For 6 crystals of space group P6_3/m, VASP 6.6.1 calculations at the PBE level give the birefringence and mean nearest-neighbour distance shown below. The mean atomic mass is not a calculated result. It follows from the formula.

```
crystal	birefringence, extraordinary less ordinary index	mean nearest-neighbour distance (Å)	mean atomic mass (u)
Si3N4	0.0203	1.74	20.0
SiP2O7	0.0028	1.56	20.2
SiAs2O7	-0.0014	1.72	29.0
LaCl3	0.0924	2.96	61.3
LaBr3	0.1110	3.10	94.7
LaI3	0.1371	3.29	129.9
```

Of all entries, LaI3 has the highest birefringence (0.1371) and SiAs2O7 the lowest (-0.0014). A larger mean nearest-neighbour distance tends to go with a higher birefringence. Compare SiAs2O7 with SiP2O7. With 1.72 Å, SiAs2O7 has the larger mean nearest-neighbour distance (against 1.56 Å), yet its birefringence of -0.0014 is lower than the 0.0028 of SiP2O7. The 3 entries that contain lanthanum average 0.1135 in birefringence, against 0.0072 for all other entries.